This data set lists the band gap and electron affinity of 9 films that contain cadmium. All values were calculated with PBE in GPAW.

```json
[
  {"crystal": "Cs2CdCl4(100)", "crystal structure": "I4/mmm", "film": "8.1 Å", "band gap (eV)": 3.03, "electron affinity (eV)": 2.807},
  {"crystal": "Zn2CdSeS2(100)", "crystal structure": "Imm2", "film": "4.0 Å", "band gap (eV)": 2.29, "electron affinity (eV)": 3.537},
  {"crystal": "MgCdSn2O6(0001)", "crystal structure": "–", "film": "10 Å, Cd at the surface", "band gap (eV)": 2.01, "electron affinity (eV)": 3.754},
  {"crystal": "CdSnTeSe(11-20)", "crystal structure": "R3m", "film": "4.3 Å", "band gap (eV)": 1.73, "electron affinity (eV)": 3.394},
  {"crystal": "Cd2HgTe3(100)", "crystal structure": "I-4m2", "film": "4.7 Å", "band gap (eV)": 1.54, "electron affinity (eV)": 3.768},
  {"crystal": "CdS(110)", "crystal structure": "zinc blende", "film": "12.5 Å", "band gap (eV)": 1.48, "electron affinity (eV)": 4.517},
  {"crystal": "CdPbSeS(11-20)", "crystal structure": "R3m", "film": "8.3 Å", "band gap (eV)": 1.45, "electron affinity (eV)": 3.527},
  {"crystal": "MgZnCdO3(11-20)", "crystal structure": "P3m1", "film": "6.7 Å", "band gap (eV)": 1.31, "electron affinity (eV)": 4.259},
  {"crystal": "Cd3TeSeS(010)", "crystal structure": "Imm2", "film": "8.9 Å", "band gap (eV)": 1.21, "electron affinity (eV)": 4.236}
]
```

There is a broad tendency for a larger electron affinity to go with a smaller band gap. The trend does not hold for Zn2CdSeS2(100) and CdSnTeSe(11-20). Although Zn2CdSeS2(100) has the larger electron affinity of the two (3.537 eV versus 3.394 eV), its band gap of 2.29 eV is larger than that of CdSnTeSe(11-20) (1.73 eV). Across the set, band gap ranges from 1.21 eV for Cd3TeSeS(010) to 3.03 eV for Cs2CdCl4(100).